# Volume per atom, Fermi velocity and maximum zone-centre phonon frequency without LO shift for a set of crystals with the fluorite structure

The volume per atom, Fermi velocity and maximum zone-centre phonon frequency without LO shift given below were computed for 6 crystals with the fluorite structure at the vdW-DF-cx level, with SIESTA used for all runs.

\begin{tabular}{lrrr}
\hline
crystal & volume per atom (Å³) & mean Fermi velocity (×10⁵ m/s) & max. phonon at Γ, no LO shift (cm⁻¹) \\
\hline
ZrSe2 & 23.7 & 3.118 & 165.3 \\
ZrS2 & 20.1 & 3.263 & 271.0 \\
TiSi2 & 17.6 & 3.548 & 302.4 \\
NiSi2 & 13.4 & 6.965 & 332.3 \\
CoSi2 & 12.8 & 7.427 & 352.1 \\
LuH2 & 10.2 & 7.237 & 1246.5 \\
\hline
\end{tabular}

The order of the crystals by volume per atom is the exact reverse of their order by maximum zone-centre phonon frequency without LO shift. The largest volume per atom in the table is found for ZrSe2 (23.7 Å³), and the smallest volume per atom for LuH2 (10.2 Å³).